For this exercise I calculated the effective electron mass, volume per atom and band gap of 12 crystals of space group P6_3/m with r2SCAN, running VASP 6.6.1, and collected the results in the table below. Only the mean atomic mass is not a calculated result here. The formula determines it.

| crystal | mean atomic mass (u) | electron mass (mₑ) | volume per atom (Å³) | band gap (eV) |
|---|---|---|---|---|
| Si3N4 | 20.04 | 0.49 | 10.392 | 5.0 |
| SiP2O7 | 20.20 | 0.52 | 11.565 | 7.0 |
| CaMg2S3O12 | 20.94 | 0.68 | 12.213 | 6.6 |
| Ge3N4 | 39.13 | 0.25 | 12.364 | 2.6 |
| Mg2PbS3O12 | 30.22 | 1.60 | 12.816 | 4.8 |
| Fe2Se3O9 | 35.19 | 1.87 | 14.188 | 1.3 |
| SiSb2O7 | 38.36 | 0.44 | 14.527 | 2.6 |
| Sn3N4 | 58.88 | 0.11 | 16.689 | 0.5 |
| Si3As3N | 46.15 | 0.30 | 20.293 | 0.5 |
| YCl3 | 48.81 | 1.26 | 24.116 | 4.5 |
| BiCl3 | 78.83 | 0.78 | 26.388 | 3.5 |
| BiBr3 | 112.17 | 0.94 | 36.562 | 3.0 |

A larger volume per atom tends to come with a higher mean atomic mass here, although the pattern is not strict. There are exceptions, such as Fe2Se3O9 and Ge3N4: Fe2Se3O9 has the larger volume per atom (14.188 Å³ against 12.364 Å³), yet its mean atomic mass is lower (35.19 u against 39.13 u). I find a steady rise in the volume per atom along Si3N4 10.392 Å³, Ge3N4 12.364 Å³, Sn3N4 16.689 Å³, a series in which just one element moves down a group. Of all entries, BiBr3 has the largest volume per atom, at 36.562 Å³, and Si3N4 the smallest, at 10.392 Å³.